The values in the table come from r2SCAN calculations in VASP and give the maximum atomic spin moments of 11 crystals that contain fluorine. A relaxation with PBE+U provides the crystal structures used here. The formula fixes the mean atomic mass, so this column does not depend on the calculations.

```
crystal      structure  max. spin moment of an atom (μB)  mean atomic mass (u)
V3NiO6F2          Amm2                              1.64                 28.79
RbNa2Ni2F7      I4/mmm                              1.73                 31.82
V2AlF9            Cmcm                              1.85                 24.99
Sr3CrO4F        I4/mcm                              2.71                 44.21
Cs2ZrCo3F12       R-3m                              2.76                 42.32
CrAg2O2F          C2/m                              2.92                 53.12
SrVFeF10            Pc                              3.47                 29.57
CsMnCdF6          Imma                              3.72                 46.03
LiFeNiF6          P321                              4.28                 26.16
K2HfMn3F12        R-3m                              4.62                 36.08
MnNiF4           P-4m2                              4.62                 31.60
```

Across the table, the mean atomic mass gives no clear indication of the maximum atomic spin moment. With 31.82 u and 31.60 u, the mean atomic mass of RbNa2Ni2F7 and MnNiF4 is almost equal, while the maximum atomic spin moment is 1.73 μB for RbNa2Ni2F7 and 4.62 μB for MnNiF4.